Calculations with PBE+D3 in VASP yield the volume per atom, density and band gap of the 7 crystals of space group P6_3/mmc in the table.

| crystal | volume per atom (Å³) | density (g/cm³) | band gap (eV) |
|---|---|---|---|
| GaS | 21.936 | 3.852 | 1.59 |
| GaSe | 25.136 | 4.912 | 0.75 |
| Na3P | 22.471 | 1.846 | 0.55 |
| GaTe | 31.073 | 5.272 | 0.18 |
| Cu3P | 12.250 | 7.510 | 0.00 |
| Au2Bi | 21.808 | 15.302 | 0.00 |
| GaInGe | 23.145 | 6.150 | 0.00 |

In the table, the highest density belongs to Au2Bi (15.302 g/cm³) and the lowest density to Na3P (1.846 g/cm³). Crystals with a larger band gap tend to have a lower density. The tendency does not hold for GaS and Na3P: the band gap of GaS is larger (1.59 eV against 0.55 eV), but its density, 3.852 g/cm³, is higher than that of Na3P, 1.846 g/cm³. The series GaS 3.852 g/cm³, GaSe 4.912 g/cm³, GaTe 5.272 g/cm³ changes one element down a group, and the density increases at each step.